This table contains 8 crystals that contain silver. Their volume per atom, formation energy and density were computed in UPET 0.3.1 with PET-OMat-S.

```
crystal             volume per atom (Å³)  formation energy (eV/atom)  density (g/cm³)
TlAgTeS (P1)                        31.1                       -0.13             6.31
AgAsSe2 (P4/mmm)                    21.4                        0.01             6.60
AgMo (P4/nmm)                       17.2                        0.41             9.86
Cu3Ag (Cmmm)                        13.4                        0.10             9.25
Al3Ag (R-3m)                        16.7                       -0.03             4.68
AgRe (CsCl type)                    15.8                        1.20            15.46
AgRh3 (Cu3Au type)                  14.9                        0.28            11.63
K5Ag3 (P3m1)                        52.1                        0.09             2.07
```

Where the density is higher, the volume per atom is mostly smaller. This tendency is not followed by AgAsSe2 and Al3Ag. Although AgAsSe2 has the higher density (6.60 g/cm³, compared with 4.68 g/cm³ for Al3Ag), its volume per atom of 21.4 Å³ is larger than the 16.7 Å³ of Al3Ag. Although more room is taken up per atom in AgAsSe2, its density is higher than that of Al3Ag. The reason is that the atoms of AgAsSe2 are heavier on average, at 85.18 u compared with 47.20 u, and density is given by the mean atomic mass over the volume per atom. Of all entries, K5Ag3 has the largest volume per atom, at 52.1 Å³, while Cu3Ag has the smallest, at 13.4 Å³.